For 13 crystals of three elements, elastic constant C13, bulk modulus and mean nearest-neighbour distance were calculated with SevenNet-0+D3(BJ) using SevenNet 0.13.0. The results are given below. Unlike the other quantities, the mean atomic mass requires no calculation of the crystal. It is fixed by the formula.

| crystal | C13 (GPa) | bulk modulus (GPa) | mean nearest-neighbour distance (Å) | mean atomic mass (u) |
|---|---|---|---|---|
| AlGa4N5 (R3m) | 101.35 | 192.8 | 1.934 | 37.6 |
| LiBS2 (I-42d) | 52.93 | 64.2 | 2.054 | 20.5 |
| Sc4Zr3O12 (R-3) | 128.17 | 170.9 | 2.070 | 34.0 |
| ScInN2 (I4_1/amd) | 125.44 | 183.1 | 2.248 | 46.9 |
| CaWS4 (I4_1/a) | 28.03 | 38.6 | 2.325 | 58.7 |
| YScN2 (P4/mmm) | 124.31 | 196.4 | 2.350 | 40.5 |
| Al2AsP (P-4m2) | 73.65 | 87.4 | 2.386 | 40.0 |
| Ca2NCl (P-3m1) | 17.84 | 59.5 | 2.557 | 32.4 |
| CsNaF2 (R-3m) | 21.03 | 31.2 | 2.595 | 48.5 |
| In2SeS (P-3m1) | 16.85 | 35.7 | 2.598 | 85.2 |
| Sc2I3Br3 (R3) | 3.34 | 11.3 | 2.734 | 88.8 |
| In2BiSb (P-4m2) | 34.09 | 38.9 | 2.864 | 140.1 |
| Sb2Te2S (R3m) | 28.66 | 34.3 | 2.900 | 106.2 |

The largest value of elastic constant C13 is found for Sc4Zr3O12, the smallest for Sc2I3Br3. The two values are 128.17 GPa and 3.34 GPa. The data show a tendency for a higher elastic constant C13 to go with a higher bulk modulus. Compare Sb2Te2S (elastic constant C13 28.66 GPa, bulk modulus 34.3 GPa) with Ca2NCl (elastic constant C13 17.84 GPa, bulk modulus 59.5 GPa). Here the crystal with the higher elastic constant C13 has the lower bulk modulus. Sc4Zr3O12 and AlGa4N5 also run counter to the tendency. Of the two, Sc4Zr3O12 has the higher elastic constant C13 (128.17 GPa versus 101.35 GPa), while its bulk modulus is lower (170.9 GPa versus 192.8 GPa). For the subset of 4 crystals that contain scandium, the average elastic constant C13 is 95.31 GPa. The complementary subset averages 41.60 GPa.